# Crystals of space group P-6m2: shear modulus, bulk modulus, elastic constant C13 and density of states near the Fermi level

Calculations with PBEsol in VASP gave the shear modulus, bulk modulus, elastic constant C13 and density of states near the Fermi level of 9 crystals of space group P-6m2. The table below shows the results.

```
crystal   shear modulus (GPa)  bulk modulus (GPa)  C13 (GPa)  DOS within 0.2 eV of the Fermi level (states/eV per atom)
NbMo2CN2                  244               365.8        186                                                      0.290
TaW2CN2                   254               394.4        204                                                      0.304
ZrTaN2                    174               309.4        172                                                      0.361
Zr2Mo3N5                  165               312.8        173                                                      0.415
TaMoC2                    191               339.6        165                                                      0.510
TiNb2CN2                  168               297.7        114                                                      0.675
PtRu5                     171               334.8        201                                                      0.906
TiCo6W                    142               277.2        155                                                      0.948
TiTaCo6                   122               255.7        152                                                      1.171
```

Most crystals with a higher elastic constant C13 also show a higher bulk modulus. The tendency does not hold for Zr2Mo3N5 and TaMoC2. The elastic constant C13 of Zr2Mo3N5 is higher: 173 GPa against 165 GPa. But its bulk modulus is lower: 312.8 GPa against 339.6 GPa. TaW2CN2 has the highest elastic constant C13 in the table (204 GPa). The lowest belongs to TiNb2CN2 (114 GPa).